Calculated values of maximum shift of a host atom, maximum atomic spin moment and outward shift of the neighbours for 16 zinc vacancies are collected in the table. The calculations used PBE in VASP.

| crystal | crystal structure | defect | max. shift of a host atom (Å) | max. spin moment of an atom (μB) | mean outward shift of neighbours (Å) |
|---|---|---|---|---|---|
| MnZn | CsCl type | Zn vacancy, cell of 31 atoms | 0.12 | 3.48 | −0.123 |
| ZnAl2Se4 | I-4 | Zn vacancy, cell of 34 atoms | 0.10 | 0.22 | −0.086 |
| ZnSiO3 | R32 | Zn vacancy, cell of 39 atoms | 0.38 | 0.19 | 0.061 |
| Zn2Ni3O8 | P6_3mc | Zn vacancy (6-fold site), cell of 25 atoms | 0.09 | 0.32 | 0.075 |
| Mg4ZnO5 | R-3m | Zn vacancy, cell of 39 atoms | 0.09 | 0.20 | 0.081 |
| Mg2ZnO3 | C2/m | Zn vacancy, cell of 35 atoms | 0.13 | 0.15 | 0.114 |
| Zn2SiO4 | I-42d | Zn vacancy, cell of 27 atoms | 0.13 | 0.21 | 0.116 |
| MgZn4O5 | R-3m | Zn vacancy (site 1 of 2), cell of 39 atoms | 0.14 | 0.18 | 0.118 |
| Mg5Zn2O7 | C2/m | Zn vacancy, cell of 27 atoms | 0.16 | 0.26 | 0.118 |
| Zn2SiGeN4 | Pc | Zn vacancy (site 1 of 2), cell of 31 atoms | 0.19 | 0.28 | 0.162 |
| MgZnSn2O6 | R3 | Zn vacancy, cell of 39 atoms | 0.18 | 0.25 | 0.166 |
| MgZnO2 | R3m | Zn vacancy (site 1 of 2), cell of 31 atoms | 0.23 | 0.37 | 0.186 |
| ZnSnN2 | R3m | Zn vacancy, cell of 27 atoms | 0.23 | 0.32 | 0.190 |
| MgZn2O3 | P3m1 | Zn vacancy (site 2 of 2), +0.75% biaxial strain in the (0001) plane, cell of 23 atoms | 0.22 | 0.37 | 0.204 |
| ZnO | P4_2/mnm | Zn vacancy, cell of 31 atoms | 0.30 | 0.24 | 0.233 |
| MgZn5O6 | R3 | Zn vacancy (site 1 of 3), cell of 23 atoms | 0.28 | 0.34 | 0.267 |

The maximum shift of a host atom and the outward shift of the neighbours tend to rise together: a crystal whose maximum shift of a host atom is larger usually has a larger outward shift of the neighbours. Compare the Zn vacancy in ZnSiO3 with the Zn vacancy in MgZnSn2O6: the Zn vacancy in ZnSiO3 has the larger maximum shift of a host atom, 0.38 Å against 0.18 Å, and still its outward shift of the neighbours (0.061 Å) is smaller than that of the Zn vacancy in MgZnSn2O6 (0.166 Å).